Films that contain nitrogen: electron affinity and ionisation energy

For a first look at films that contain nitrogen, the table shows the electron affinity and ionisation energy of 10 of them, as calculated with LDA in CP2K. Keep in mind that the structures were first relaxed with PBEsol, and only then were the values calculated with another method.

```
crystal,crystal structure,film,electron affinity (eV),ionisation energy (eV)
YScAlN3(11-20),P3m1,9.5 Å,2.610,3.469
NaSnN(11-20),P6_3mc,10.0 Å,2.914,3.627
ScAlN2(11-20),R-3m,6.0 Å,3.141,4.295
ScN(110),rock salt,12.7 Å,3.581,3.619
Si2N2O(010),Cmc2_1,11.0 Å,3.609,7.021
AlGa2N3(11-20),P3m1,6.3 Å,4.207,6.096
GaN(110),zinc blende,9.5 Å,4.561,6.116
Ga2AsN(11-20),R3m,5.4 Å,4.755,5.059
In5AsP2N2(100),I-4m2,5.9 Å,4.914,4.971
Si2GeN4(010),P2_1/m,7.4 Å,5.161,6.185
```

As a general tendency, the electron affinity is larger where the ionisation energy is higher. Here is one case that does not fit: the ionisation energy is 7.021 eV for Si2N2O(010) and 4.971 eV for In5AsP2N2(100), while the electron affinity is 3.609 eV for Si2N2O(010) and 4.914 eV for In5AsP2N2(100), so Si2N2O(010) has the smaller electron affinity of the two. We can split the table into two groups: 3 crystals that contain scandium, with a mean electron affinity of 3.111 eV, and the rest, with a mean of 4.303 eV. The electron affinity runs from 2.610 eV for YScAlN3(11-20) up to 5.161 eV for Si2GeN4(010).